**Values of band gaps for crystals of three elements**

Below are 10 crystals of three elements with their band gaps. The values come from calculations with HSE06@PBE, run in GPAW 26.7.0. The structures were not relaxed with the method used here. They were relaxed with r2SCAN+rVV10 first. The mean atomic mass is not a calculated result. It follows from the formula.

```
crystal	structure	mean atomic mass (u)	band gap (eV)
AlB3N4	Imm2	14	4.2
WMo3O8	Pmm2	50	1.3
Re2S4Cl5	P1	62	1.9
SnPbF4	C222_1	67	4.1
Pb2OF2	C2/m	94	3.7
PbSnS2	P3m1	98	1.2
Ge3PbTe4	Pm	117	0.4
HgPbS2	P3m1	118	1.4
W2Te3S	Cm	130	1.2
HgPbSe2	Cm	141	1.0
```

Crystals with a larger band gap mostly have a lower mean atomic mass. Not every pair fits. For Pb2OF2 the band gap is 3.7 eV, for WMo3O8 it is 1.3 eV, so Pb2OF2 has the larger band gap. Its mean atomic mass, 94 u, is still higher than that of WMo3O8, 50 u. Of these crystals, AlB3N4 has the largest band gap, at 4.2 eV. Ge3PbTe4 has the smallest band gap, at 0.4 eV.